### Crystals that contain iridium, with volume per atom and density

Calculated volume per atom and density are tabulated for 8 crystals that contain iridium. Calculations were done with r2SCAN-L in VASP. No calculation was needed for the mean atomic mass, which follows directly from the formula.

\begin{tabular}{lrrrr}
\hline
crystal & structure & mean atomic mass (u) & volume per atom (Å³) & density (g/cm³) \\
\hline
In2Ir & P4/mmm & 140.62 & 20.8 & 11.2 \\
IrSn & P6/mmm & 155.47 & 20.2 & 12.8 \\
Co2IrSn3 & Cmmm & 111.04 & 18.0 & 10.2 \\
Al2Ir & antifluorite & 82.06 & 16.8 & 8.1 \\
Ti3Ir & Pm-3n & 83.96 & 15.7 & 8.9 \\
Al3RhIr2 & P4/mmm & 94.72 & 13.5 & 11.7 \\
NiIrSi2 & Pmc2\_1 & 76.77 & 13.3 & 9.6 \\
Al3NiIrRu & P4mm & 72.15 & 12.9 & 9.3 \\
\hline
\end{tabular}

The largest volume per atom is found for In2Ir (20.8 Å³), the smallest for Al3NiIrRu (12.9 Å³). A tendency is seen: as the volume per atom rises, the mean atomic mass mostly rises with it. Against this trend, the mean atomic mass of Al2Ir (82.06 u) is lower than that of Al3RhIr2 (94.72 u), even though the volume per atom of Al2Ir (16.8 Å³) is larger than that of Al3RhIr2 (13.5 Å³).